# Table of density of states near the Fermi level and work function for films that contain mercury

We calculated the density of states near the Fermi level and work function of 10 films that contain mercury with r2SCAN. The calculations were run in VASP, and the results are collected in the table below. All structures were first relaxed with PBE. Only then were the listed properties calculated, with a different method.

```
crystal           crystal structure                     film  DOS within 0.2 eV of the Fermi level (states/eV per atom)  work function (eV)
NaHg(001)                      Cmcm                   10.7 Å                                                      0.368                 2.7
LaHg(110)                 CsCl type                    8.3 Å                                                      1.051                 3.2
Li3Hg(110)                    Fm-3m                    9.2 Å                                                      0.468                 3.3
Na3HgPb2(001)                     –   8 Å, Pb at the surface                                                      0.353                 3.4
PrHg2(11-20)                 P6/mmm                    5.1 Å                                                      1.595                 3.6
NaHg2(10-10)                 P6/mmm                   17.9 Å                                                      0.373                 3.8
HgPtPb4(100)                   I422                    7.6 Å                                                      0.470                 3.9
Ag3Hg2Pb5(110)                    –  13 Å, Hg at the surface                                                      0.486                 4.1
Mg4Hg2Sn3(111)                    –  12 Å, Hg at the surface                                                      0.131                 4.1
Lu3AuHg2Sn3(110)                  –   7 Å, Hg at the surface                                                      0.503                 4.4
```

Among these crystals the work function is largest for Lu3AuHg2Sn3(110) and smallest for NaHg(001), with values of 4.4 eV and 2.7 eV. The density of states near the Fermi level does not follow the work function in any clear way across the crystals listed. For the 3 crystals that contain sodium, the mean work function comes to 3.3 eV. The remaining crystals give a mean of 3.8 eV.